# Surface energy and mean nearest-neighbour distance across films that contain gallium

For 14 films that contain gallium, SevenNet-l3i5 calculations in SevenNet yield the surface energy and mean nearest-neighbour distance shown in the table.

\begin{tabular}{lrrrr}
\hline
crystal & crystal structure & film & surface energy (J/m²) & mean nearest-neighbour distance (Å) \\
\hline
Ga2PN(11-20) & R3m & 3.6 Å & 0.27 & 1.9680 \\
NaLiGa2Te4(100) & I-4 & 13.5 Å & 0.28 & 2.6789 \\
GaCuSe2(110) & I-42d & 5.9 Å & 0.32 & 2.3885 \\
KZn2Ga2(100) & P4/nmm & 8.9 Å & 0.35 & 2.7706 \\
AgGaS2(110) & I-42d & 6.0 Å & 0.37 & 2.3064 \\
GaAlSb2(11-20) & P3m1 & 4.4 Å & 0.39 & 2.6353 \\
Ga4SbAs3(010) & Cm & 10.2 Å & 0.45 & 2.4813 \\
AlGa2As3(010) & Imm2 & 12.1 Å & 0.53 & 2.4652 \\
Ga2AsP(11-20) & P3m1 & 5.9 Å & 0.60 & 2.3733 \\
GaP(11-20) & wurtzite & 9.7 Å & 0.62 & 2.3500 \\
GaAlAs2(100) & Pmn2\_1 & 6.0 Å & 0.64 & 2.4603 \\
Ga2O3(0001) & R-3c & 4.5 Å & 0.96 & 1.8385 \\
GaFe3(0001) & P6\_3/mmc & 8.2 Å & 1.51 & 2.5380 \\
Ti2GaSi(010) & Pmc2\_1 & 15.3 Å & 1.89 & 2.5523 \\
\hline
\end{tabular}

In this set the mean nearest-neighbour distance does not follow the surface energy in any clear way. The surface energy ranges from 0.27 J/m² for Ga2PN(11-20) up to 1.89 J/m² for Ti2GaSi(010).